### A table of density, maximum atomic spin moment and mean nearest-neighbour distance for crystals of space group I-4m2

The table below lists 10 crystals of space group I-4m2 with their density, maximum atomic spin moment and mean nearest-neighbour distance, all of them calculated with PBEsol in the unnamed code.

```
crystal    density (g/cm³)  max. spin moment of an atom (μB)  mean nearest-neighbour distance (Å)
VGaCu4O8             5.467                             0.425                                 1.83
NbGaCu4O8            5.646                             0.563                                 1.88
TaGaCu4O8            6.528                             0.574                                 1.88
MnCrB2               6.611                             1.523                                 1.96
ErNbO4               6.247                             2.854                                 2.01
HfCoNiSi2            8.925                             0.280                                 2.36
MnCd2S3              4.542                             3.825                                 2.43
MnHg2S3              6.569                             3.788                                 2.44
PrGa3Pt              9.816                             2.061                                 2.63
SmGa3Pt              9.912                             5.574                                 2.64
```

- If you run down the column, SmGa3Pt has the largest maximum atomic spin moment at 5.574 μB, and HfCoNiSi2 has the smallest at 0.280 μB.
- There is a tendency here: where the mean nearest-neighbour distance is larger, the maximum atomic spin moment is usually larger too.
- The tendency does not hold for every pair. HfCoNiSi2 has the larger mean nearest-neighbour distance (2.36 Å against 1.88 Å for TaGaCu4O8), yet its maximum atomic spin moment of 0.280 μB is smaller than that of TaGaCu4O8, at 0.574 μB.
- We see the same kind of exception again with PrGa3Pt and MnCd2S3. Here PrGa3Pt has the larger mean nearest-neighbour distance, 2.63 Å against 2.43 Å for MnCd2S3, so you might expect its maximum atomic spin moment to follow, but the maximum atomic spin moment of PrGa3Pt is smaller, at 2.061 μB compared with 3.825 μB.
- In VGaCu4O8 0.425 μB, NbGaCu4O8 0.563 μB, TaGaCu4O8 0.574 μB, one element steps down its group while the rest stay put, and each step raises the maximum atomic spin moment.
- Averaged over the 3 crystals that contain copper, the maximum atomic spin moment is 0.521 μB. For the remaining ones it is 2.844 μB.